# Density, mean nearest-neighbour distance and net spin moment per atom of crystals that contain sulfur: calculated values

Listed below are 8 crystals that contain sulfur together with their density, mean nearest-neighbour distance and net spin moment per atom. These quantities were computed with PBE, and the calculations were run in Quantum ESPRESSO 7.5.

| crystal | structure | density (g/cm³) | mean nearest-neighbour distance (Å) | net moment per atom (μB) |
|---|---|---|---|---|
| MnFeS2O8 | Amm2 | 3.39 | 1.59 | 0.75 |
| LiMn2S4 | spinel | 3.41 | 2.34 | 0.72 |
| ZnCr2S4 | spinel | 3.92 | 2.37 | 0.86 |
| Cu4SeSO10 | Cm | 4.18 | 1.71 | 0.03 |
| MnCu2SnS4 | I-42m | 4.30 | 2.35 | 0.61 |
| MnCd2NiS4 | P3m1 | 4.30 | 2.39 | 0.80 |
| RuPbS4 | Cmmm | 5.32 | 2.42 | 0.00 |
| MnPtS2 | P-3m1 | 8.18 | 2.50 | 0.00 |

A larger net spin moment per atom is, for the most part, accompanied by a lower density. One deviation concerns ZnCr2S4 and MnFeS2O8. The net spin moment per atom is larger for ZnCr2S4, at 0.86 μB against 0.75 μB, but the density of ZnCr2S4, 3.92 g/cm³, is higher than that of MnFeS2O8, 3.39 g/cm³.